Below are the minimum direct gap, volume per atom and density of 6 crystals that contain sodium. These were computed, not measured. We used PBE+D3(BJ) as run in Quantum ESPRESSO 7.5. Unlike the other columns, the mean atomic mass was not computed. It was derived from the formula.

```
crystal,minimum direct gap (eV),mean atomic mass (u),volume per atom (Å³),density (g/cm³)
NaHO (P2_1/m),3.37,13.3,10.07,2.198
Na2SnH6O6 (R-3),3.57,17.8,9.58,3.081
NaHS (R3m),3.34,18.7,16.32,1.901
NaSi2N3 (Cmc2_1),4.47,20.2,10.58,3.169
NaSbBr2Cl2 (Pm),2.17,62.6,29.57,3.514
NaSbSe2 (R-3m),0.88,75.7,25.07,5.012
```

The largest minimum direct gap belonged to NaSi2N3. It came to 4.47 eV. The smallest belonged to NaSbSe2, at 0.88 eV. We saw a tendency in the table. Where the minimum direct gap was larger, the volume per atom was mostly smaller. Compare NaSi2N3 with NaHO. The minimum direct gap of NaSi2N3 was 4.47 eV, that of NaHO was 3.37 eV. The volume per atom came to 10.58 Å³ and 10.07 Å³. So the volume per atom of NaSi2N3 was larger, against the tendency.